# Results for crystals of three elements: density, formation energy and mean nearest-neighbour distance

The 13 crystals of three elements in the table below were calculated with PBEsol in VASP, and for each we give the density, formation energy and mean nearest-neighbour distance.

| crystal | density (g/cm³) | formation energy (eV/atom) | mean nearest-neighbour distance (Å) |
|---|---|---|---|
| NaLiBr2 (P4/mmm) | 3.39 | −1.64 | 2.852 |
| Mg3BiAs (C2/m) | 4.86 | −0.39 | 2.739 |
| In6AsP5 (Pm) | 4.92 | −0.20 | 2.550 |
| Mg3ZnTe4 (R-3m) | 5.38 | −0.63 | 2.910 |
| Ba3PbTe4 (Pm-3m) | 5.87 | −1.40 | 3.419 |
| NbVSe4 (Cmmm) | 6.01 | −0.62 | 2.457 |
| CaRh2Si2 (I4/mmm) | 6.14 | −1.02 | 2.523 |
| Fe2Se2S (C2) | 6.79 | −0.40 | 2.266 |
| Fe6PtGe (P4/mmm) | 10.58 | −0.08 | 2.504 |
| Zr2Hf3N5 (C2/m) | 11.36 | −1.98 | 2.236 |
| TaNbN2 (Pc) | 11.76 | −1.34 | 2.203 |
| ZrTa2C3 (I4/mmm) | 11.79 | −0.76 | 2.226 |
| Co2WMo (Cmmm) | 13.10 | 0.00 | 2.605 |

At the top end of the density values sits Co2WMo with 13.10 g/cm³. At the bottom end is NaLiBr2 with 3.39 g/cm³. Broadly, where the density is higher, the mean nearest-neighbour distance is smaller.

One exception is given by Co2WMo and Fe2Se2S: the density is higher for Co2WMo (13.10 g/cm³) than for Fe2Se2S (6.79 g/cm³), while the mean nearest-neighbour distance is larger for Co2WMo (2.605 Å) than for Fe2Se2S (2.266 Å). A second exception is Ba3PbTe4, which has a higher density than Mg3BiAs (5.87 g/cm³ against 4.86 g/cm³), yet its mean nearest-neighbour distance is larger than that of Mg3BiAs (3.419 Å against 2.739 Å).